## Calculated minimum direct gaps for crystals that contain chromium

For 6 crystals that contain chromium, we calculated the minimum direct gaps with r2SCAN, using GPAW. The results are collected in the following table. Before these calculations, all structures were relaxed with PBE. Unlike the other columns, the mean atomic mass is simply worked out from the formula.

| crystal | structure | mean atomic mass (u) | minimum direct gap (eV) |
|---|---|---|---|
| K3NaCr2O8 | P-3m1 | 26.59 | 3.19 |
| K3LiCr2O8 | P-3m1 | 25.44 | 3.11 |
| K3Cr2AgO8 | P-3m1 | 32.65 | 2.47 |
| K3Cr2CuO8 | P-3m1 | 29.49 | 1.20 |
| CrSi2 | P6_222 | 36.06 | 0.76 |
| Cr2MoGe6 | C222 | 70.64 | 0.32 |

In most cases, the crystal with the larger minimum direct gap has the lower mean atomic mass. K3NaCr2O8 and K3LiCr2O8 go against this tendency. With a minimum direct gap of 3.19 eV, K3NaCr2O8 is above K3LiCr2O8 (3.11 eV), while the mean atomic mass of K3NaCr2O8, 26.59 u, is higher than that of K3LiCr2O8, 25.44 u. The minimum direct gap is largest for K3NaCr2O8 (3.19 eV) and smallest for Cr2MoGe6 (0.32 eV).